## Crystals that contain germanium: band gaps

We calculate the band gaps of 12 crystals that contain germanium. We use PBE0 and run the calculations in VASP 6.6.1. The table below shows the results. The crystal structures come from an earlier relaxation with PBEsol. The formula fixes the mean atomic mass. The calculations do not produce it.

| crystal | structure | mean atomic mass (u) | band gap (eV) |
|---|---|---|---|
| Si3GeO8 | Immm | 24 | 6.717 |
| Mg3SiGe2N6 | P31m | 28 | 2.535 |
| MgGeO3 | R-3 | 29 | 6.571 |
| Si2GeS6 | C2 | 36 | 3.659 |
| HfTi2GeO8 | I-4m2 | 40 | 4.014 |
| GeSnO4 | F-43m | 43 | 4.638 |
| Si5Ge3 | Pmm2 | 45 | 1.700 |
| NbGe2SbO6 | Amm2 | 46 | 3.157 |
| Si3Ge5 | P3m1 | 56 | 1.657 |
| Hf3Ge3N8 | R3 | 62 | 3.217 |
| RbGeI2Br | Cm | 98 | 2.040 |
| Hf2NiPtGe2 | P-4m2 | 126 | 1.328 |

The band gap of Si3GeO8 is 6.717 eV. This is the largest value here. The smallest value belongs to Hf2NiPtGe2, at 1.328 eV. The table shows a trend. The band gap is usually smaller in crystals whose mean atomic mass is higher. Mg3SiGe2N6 has a mean atomic mass of 28 u and a band gap of 2.535 eV. GeSnO4 has a higher mean atomic mass, 43 u. Its band gap, 4.638 eV, is nonetheless larger. This pair goes against the trend. The 5 crystals that contain oxygen have a mean band gap of 5.019 eV. The others have a mean of 2.305 eV.